## Computed surface energy and density of states near the Fermi level for films with (11-20) faces

For 12 films with (11-20) faces, the table gives the surface energy and density of states near the Fermi level obtained from PBE calculations in GPAW.

```
crystal	crystal structure	film	surface energy (J/m²)	DOS within 0.2 eV of the Fermi level (states/eV per atom)
Zr2CN(11-20)	R-3m	4.9 Å	3.1	0.4
TaWMo(11-20)	P3m1	6.8 Å	3.0	1.0
TaNbCN(11-20)	R3m	7.9 Å	2.7	0.4
ZrNbSiB(11-20)	R3m	5.1 Å	2.3	0.7
CoAg(11-20)	R-3m	6.8 Å	1.1	1.1
SrAlGe(11-20)	P-6m2	4.3 Å	0.8	1.0
Si6GeC(11-20)	P3m1	5.5 Å	0.8	0.3
SiGe2Pb(11-20)	R3m	12.7 Å	0.6	0.3
NiTe2(11-20)	CdI2 type	7.7 Å	0.5	0.6
Pb2PF(11-20)	R-3m	6.2 Å	0.5	0.3
Ti2BrN(11-20)	P-6m2	9.3 Å	0.3	0.8
InTl(11-20)	R-3m	5.2 Å	0.3	0.6
```

Between the surface energy and the density of states near the Fermi level, no clear relation can be seen in these results. Averaged over the 3 crystals that contain carbon, the surface energy comes to 2.2 J/m². For the others the mean is 1.0 J/m².